# Calculated maximum atomic spin moment and band gap for crystals of four elements

This table collects calculated maximum atomic spin moment and band gap for 10 crystals of four elements. The calculations used PBEsol+U and were carried out in VASP 6.6.1. All structures had previously been relaxed with PBE. The mean atomic mass is not a calculated result but follows directly from the formula.

```
crystal	structure	max. spin moment of an atom (μB)	mean atomic mass (u)	band gap (eV)
SrCaRu2O6	P4/mmm	1.290	42.58	0.00
BaSrRu2O6	Fm-3m	1.180	52.31	0.00
VMnB2O6	R-3	4.474	22.35	0.00
SrRu2PbO6	Fm-3m	1.176	59.30	0.00
Ti2GaCuO6	P4/mmm	0.082	32.50	0.00
Mn2InCuTe4	I-42m	4.464	99.83	1.02
BaCoSO	Cmcm	2.616	61.08	1.16
NaMn2InTe4	I-42m	4.483	94.76	1.61
CoNi2WO6	R3	2.647	45.62	1.67
GdV2BiO8	I-4m2	6.851	49.68	2.81
```

In general, a larger maximum atomic spin moment goes with a larger band gap in this table. One exception is VMnB2O6 compared with BaCoSO. Its maximum atomic spin moment of 4.474 μB exceeds the 2.616 μB of BaCoSO, while its band gap of 0.00 eV is smaller than the 1.16 eV of BaCoSO.